**Results for crystals that contain titanium: densities of states near the Fermi level**

For 7 crystals that contain titanium, the table gives the densities of states near the Fermi level as we calculate them with v2-sregTM, using VASP. These calculations start from structures that we relax beforehand with PBEsol. The column of mean atomic masses needs no calculation, since the formula fixes it.

| crystal | structure | DOS within 0.2 eV of the Fermi level (states/eV per atom) | mean atomic mass (u) |
|---|---|---|---|
| TiPt | P2_1/m | 0.85 | 121 |
| TiCo3 | Cu3Au type | 0.94 | 56 |
| TiCu | Pmma | 0.97 | 56 |
| TiPd | P2_1/m | 1.05 | 77 |
| TiSe | NiAs type | 0.54 | 63 |
| ZrTiMo2C4 | C2/m | 0.33 | 47 |
| TiIr | Pmma | 0.81 | 120 |

TiPd has the highest density of states near the Fermi level in the table, 1.05 states/eV per atom, and ZrTiMo2C4 has the lowest density of states near the Fermi level, 0.33 states/eV per atom. In this table, density of states near the Fermi level and mean atomic mass show no clear relation.